Here are 6 films with (0001) faces, with their surface energy, mean nearest-neighbour distance and net spin moment per atom as calculated with PBEsol using VASP 6.6.1.

| crystal | crystal structure | film | surface energy (J/m²) | mean nearest-neighbour distance (Å) | net moment per atom (μB) |
|---|---|---|---|---|---|
| Li2MnO2(0001) | P-3m1 | 15.7 Å | 0.5 | 2.00 | 1.00 |
| Sm(0001) | hcp | 8.9 Å | 0.7 | 3.62 | 6.54 |
| Gd2O3(0001) | P-3m1 | 11.7 Å | 0.9 | 2.30 | 2.80 |
| TiCoO3(0001) | R-3 | 18.4 Å | 0.9 | 1.89 | 0.60 |
| GaCo3(0001) | P6_3/mmc | 4.0 Å | 1.9 | 2.40 | 1.14 |
| Co(0001) | hcp | 6.0 Å | 2.6 | 2.41 | 1.62 |

Looking at mean nearest-neighbour distance alone, Sm(0001) leads with 3.62 Å, and TiCoO3(0001) trails with 1.89 Å. Where the net spin moment per atom is larger, the mean nearest-neighbour distance is mostly larger too. Not every pair fits. With a net spin moment per atom of 2.80 μB, Gd2O3(0001) is ahead of GaCo3(0001) at 1.14 μB, but its mean nearest-neighbour distance of 2.30 Å is smaller than the 2.40 Å of GaCo3(0001).